Computed maximum atomic spin moments of crystals that contain silicon

The table lists the maximum atomic spin moments of 19 crystals that contain silicon, which we calculate with LDA in GPAW. The crystal structures stem from an earlier PBEsol relaxation. The mean atomic mass does not come from the calculations but follows from the formula. Calculations of this kind do not show whether all of these crystals can be made, and some of them exist only on paper.

| crystal | structure | mean atomic mass (u) | max. spin moment of an atom (μB) |
|---|---|---|---|
| Co3W3SiGe2 | P-62m | 100.2 | 0.07 |
| Co5Pt3SiGe3 | P3m1 | 93.8 | 0.51 |
| VPtSi | half-Heusler | 91.4 | 0.91 |
| VPtSi | P6_3/mmc | 91.4 | 0.07 |
| Co6Pt2SiGe3 | P3m1 | 82.5 | 0.00 |
| CeCoSi | P4/nmm | 75.7 | 0.48 |
| Co3Pd3Si2Ge | Pm | 69.4 | 0.84 |
| V2NiPtSi2 | R3m | 68.6 | 1.03 |
| Co6Ni2SiGe3 | P3m1 | 59.7 | 0.00 |
| Co5Ni3SiGe3 | P3m1 | 59.7 | 0.01 |
| VNi2PtSi4 | Pm | 59.5 | 0.00 |
| SrMnSi | P4/nmm | 56.9 | 1.87 |
| Co2SiGe | Pmn2_1 | 54.6 | 0.00 |
| Co3RuSi4 | R3 | 48.8 | 0.00 |
| V2CoNiSi2 | R3m | 45.9 | 0.00 |
| CoSi | CsCl type | 43.5 | 0.29 |
| CoNiSi2 | Pmm2 | 43.4 | 0.00 |
| CoCu2SiS4 | I-42m | 42.8 | 1.85 |
| TiVSi | half-Heusler | 42.3 | 1.98 |

Despite a similar mean atomic mass, 43.5 u for CoSi and 42.8 u for CoCu2SiS4, the two differ clearly in the maximum atomic spin moment: 0.29 μB against 1.85 μB. In this table, the mean atomic mass and the maximum atomic spin moment show no clear relation. Splitting the table, we find a mean maximum atomic spin moment of 0.31 μB for the 13 crystals that contain cobalt and of 0.98 μB for all others.